Calculated density and mean nearest-neighbour distance of crystals of four elements

For 18 crystals of four elements, the density and mean nearest-neighbour distance were calculated with r2SCAN, using the unnamed code, and the results are collected in the table. No calculation enters the mean atomic mass, which follows from the composition given by each formula.

```
crystal              density (g/cm³)  mean atomic mass (u)  mean nearest-neighbour distance (Å)
Al4AsPS3 (P-6m2)                2.95                  34.4                               2.4120
CsTi2PC (P4mm)                  3.66                  54.3                               2.3971
Sr2MgB2O6 (C2/m)                4.23                  28.8                               1.6604
Al2GaSb2P (I-4m2)               4.24                  66.4                               2.5353
Cs2CuAgO2 (C2/m)                4.64                  78.2                               2.2522
AlGa2InAs4 (P-42m)              5.00                  72.6                               2.4865
Zr2HfTiO8 (C222)                5.50                  44.7                               2.0103
TaNbAs2O10 (Pm)                 5.56                  41.7                               1.7969
In3SbAsN (P3m1)                 5.96                  92.5                               2.4550
BaYFe2O5 (P4/mmm)               6.05                  46.4                               2.1248
Hf2Ti5IrSi8 (Pm)                6.96                  63.3                               2.4971
La2ZnPd2Sn (Pc)                 7.82                 112.5                               2.7103
HfTiV2Zn12 (I4/mmm)             8.02                  69.6                               2.6855
Ni3RuSiGe3 (Pm)                 8.14                  65.4                               2.3509
ZrPd6Si3Ge3 (P-6m2)             8.35                  79.4                               2.5118
NbAlPb2O6 (Pmm2)                8.48                  63.0                               2.0223
Ta3Mo3C4N2 (P2)                11.73                  75.6                               2.2012
Cu3Au4PdSn4 (C2/m)             11.79                 130.0                               2.6999
```

As a rule, where the mean atomic mass is higher, the mean nearest-neighbour distance is larger too. Compare Cs2CuAgO2 with Hf2Ti5IrSi8: although Cs2CuAgO2 has the higher mean atomic mass, 78.2 u as opposed to 63.3 u, its mean nearest-neighbour distance (2.2522 Å) is smaller than that of Hf2Ti5IrSi8 (2.4971 Å). Of all crystals in the table, La2ZnPd2Sn has the largest mean nearest-neighbour distance, at 2.7103 Å, and Sr2MgB2O6 the smallest, at 1.6604 Å.